Crystals of three elements: maximum atomic spin moments

For 12 crystals of three elements, VASP calculations at the PBE level give the maximum atomic spin moments shown below. The column of mean atomic mass follows directly from each formula.

```
crystal	mean atomic mass (u)	max. spin moment of an atom (μB)
CoIr2Ru (C2/m)	136.1	1.22
MnFe2Pt3 (P4/mmm)	125.3	3.69
Hf3Co2Ge (Fd-3m)	121.0	0.00
Y10NiHg3 (P6_3/mmc)	110.7	0.00
Ni2TeO (P2_1/m)	65.2	0.58
Ga2FeCo2 (Pmma)	62.6	2.49
V5AlGa3 (P6_3/mcm)	54.5	0.00
Ti2CrCo3 (P6_3/mmc)	54.1	0.00
CrFe11Si4 (R-3m)	48.7	2.58
Sc3Mn2Si3 (Cmcm)	41.1	2.09
YAl9Co (P6_3/mmc)	35.5	0.00
V2ZnO4 (I4_1/amd)	33.0	1.62
```

Mean maximum atomic spin moment: 2.92 μB for the 3 crystals that contain iron, 0.61 μB for the rest. Here mean atomic mass says little about maximum atomic spin moment.